### Films that contain zinc: calculated mean nearest-neighbour distance, work function, band gap and surface energy

The following values of mean nearest-neighbour distance, work function, band gap and surface energy were obtained from r2SCAN calculations in the unnamed code for 12 films that contain zinc.

| crystal | crystal structure | film | mean nearest-neighbour distance (Å) | work function (eV) | band gap (eV) | surface energy (J/m²) |
|---|---|---|---|---|---|---|
| Y2ZnPt(110) | P4/mmm | 12.6 Å | 2.94 | 3.440 | 0.0 | 1.15 |
| Th3LaZn2(110) | Fmm2 | 4.8 Å | 2.93 | 3.095 | 0.0 | 1.05 |
| Zr6ZnSb2(10-10) | P-62m | 13.2 Å | 2.84 | 3.662 | 0.0 | 1.68 |
| SrZn2Ag(110) | P4/mmm | 4.9 Å | 2.81 | 3.034 | 0.0 | 0.44 |
| Zn2Al7(10-10) | P-31m | 16.9 Å | 2.74 | 4.107 | 0.0 | 0.97 |
| Zn3Ru(100) | I4/mmm | 9.3 Å | 2.56 | 4.478 | 0.0 | 1.86 |
| Zn5Au(10-10) | P-62m | 4.1 Å | 2.56 | 4.111 | 0.0 | 1.04 |
| ZnCu(11-20) | R-3m | 6.6 Å | 2.51 | 4.281 | 0.0 | 1.48 |
| CaZnNiP2(100) | I-4m2 | 3.9 Å | 2.36 | 4.352 | 0.0 | 0.75 |
| ZnCd3O4(010) | C2/m | 4.9 Å | 2.10 | 4.799 | 0.0 | 1.51 |
| ZnCdO2(010) | Pmn2_1 | 18.3 Å | 1.99 | 5.525 | 0.0 | 2.33 |
| MgZnO2(100) | Cmmm | 15.5 Å | 1.92 | 6.029 | 0.0 | 3.19 |

On the whole, a larger work function goes together with a higher surface energy in this table. One exception concerns CaZnNiP2(100) and Y2ZnPt(110). The work function is larger for CaZnNiP2(100) (4.352 eV) than for Y2ZnPt(110) (3.440 eV), while the surface energy of CaZnNiP2(100), at 0.75 J/m², is lower than that of Y2ZnPt(110), at 1.15 J/m². For the 3 crystals that contain oxygen, the surface energy averages 2.34 J/m². The other crystals average 1.16 J/m².